# Computed minimum direct gap and mean nearest-neighbour distance of crystals with the half-Heusler structure

For 10 crystals with the half-Heusler structure we computed the minimum direct gap and mean nearest-neighbour distance at the PBEsol level in SIESTA 5.4.2. The results are given in the following table. The mean atomic mass is not a calculated result. It follows directly from the formula.

| crystal | minimum direct gap (eV) | mean atomic mass (u) | mean nearest-neighbour distance (Å) |
|---|---|---|---|
| LaNiBi | 0.9 | 135.5 | 2.87 |
| ScPtSb | 1.1 | 120.6 | 2.74 |
| YNiBi | 1.0 | 118.9 | 2.77 |
| NbFeSb | 1.1 | 90.2 | 2.56 |
| LiAgTe | 0.3 | 80.8 | 2.81 |
| VFeSb | 0.9 | 76.2 | 2.49 |
| TiNiGe | 1.4 | 59.7 | 2.43 |
| LiZnP | 1.7 | 34.4 | 2.47 |
| LiZnN | 0.7 | 28.8 | 2.11 |
| LiMgN | 2.3 | 15.1 | 2.17 |

As a rule of thumb for this table, the higher the mean atomic mass, the larger the mean nearest-neighbour distance, although the trend is not strict. For ScPtSb against LiAgTe it works the other way: the higher mean atomic mass belongs to ScPtSb (120.6 u against 80.8 u), but the mean nearest-neighbour distance of ScPtSb is smaller (2.74 Å against 2.81 Å).